## Comparing work function and density of states near the Fermi level across films that contain hafnium

For 6 films that contain hafnium, we worked out the work function and density of states near the Fermi level. The method was PBE, and the program was SIESTA. The table shows the values. The relaxation of the structures was done beforehand, with PBEsol.

| crystal | crystal structure | film | work function (eV) | DOS within 0.2 eV of the Fermi level (states/eV per atom) |
|---|---|---|---|---|
| Hf2NbN3(001) | Immm | 4.7 Å | 3.2 | 0.7 |
| HfTi2V2N5(001) | Immm | 22.4 Å | 2.8 | 0.6 |
| HfTi3(100) | Imm2 | 7.5 Å | 2.6 | 1.1 |
| Zr4HfSe10(0001) | R-3m | 15.0 Å | 4.7 | 0.3 |
| HfMoSi(010) | Pnma | 6.9 Å | 3.5 | 0.6 |
| Hf2TiNbC4(010) | C2/m | 7.9 Å | 3.4 | 0.3 |

Crystals with a higher density of states near the Fermi level mostly have a smaller work function. This is a trend, not a strict rule. Hf2NbN3(001) and HfTi2V2N5(001) go against this trend. The density of states near the Fermi level of Hf2NbN3(001) is higher (0.7 states/eV per atom against 0.6 states/eV per atom). But its work function is larger (3.2 eV against 2.8 eV). The work function is largest for Zr4HfSe10(0001), at 4.7 eV. It is smallest for HfTi3(100), at 2.6 eV.